# Table of ionisation energy, electron affinity and minimum direct gap for films with (11-20) faces

This section reports the ionisation energy, electron affinity and minimum direct gap of 8 films with (11-20) faces. The values were calculated with SIESTA 5.4.2, using vdW-DF-cx. Prior to these calculations, the structures had been relaxed using r2SCAN.

| crystal | crystal structure | film | ionisation energy (eV) | electron affinity (eV) | minimum direct gap (eV) |
|---|---|---|---|---|---|
| MgZnSeS(11-20) | R3m | 6.0 Å | 5.92 | 3.1 | 2.82 |
| Al2GaIn2As5(11-20) | R3m | 4.1 Å | 5.31 | 3.5 | 1.96 |
| GaBN2(11-20) | P3m1 | 5.7 Å | 5.20 | 3.2 | 1.98 |
| ScAl3N4(11-20) | P3m1 | 8.0 Å | 4.86 | 2.3 | 2.54 |
| InP(11-20) | wurtzite | 4.2 Å | 5.53 | 3.5 | 2.04 |
| SiGeSn(11-20) | P3m1 | 6.2 Å, H-capped | 4.63 | 3.2 | 1.52 |
| GaInP2(11-20) | P3m1 | 6.0 Å | 5.42 | 4.3 | 1.34 |
| Al4SbAs2P(11-20) | P3m1 | 10.2 Å | 4.91 | 3.8 | 1.28 |

The electron affinities roughly run against the minimum direct gaps, with the smaller electron affinities found mostly among the crystals of larger minimum direct gap. This does not hold for InP(11-20) compared with SiGeSn(11-20). With a larger minimum direct gap, 2.04 eV versus 1.52 eV, InP(11-20) nonetheless has a larger electron affinity, 3.5 eV versus 3.2 eV.

For the subset of 3 crystals that contain phosphorus, the average minimum direct gap amounts to 1.55 eV, whereas the other crystals average 2.16 eV. The smallest minimum direct gap was calculated for Al4SbAs2P(11-20), 1.28 eV, whereas MgZnSeS(11-20) reaches the largest minimum direct gap in the set, 2.82 eV.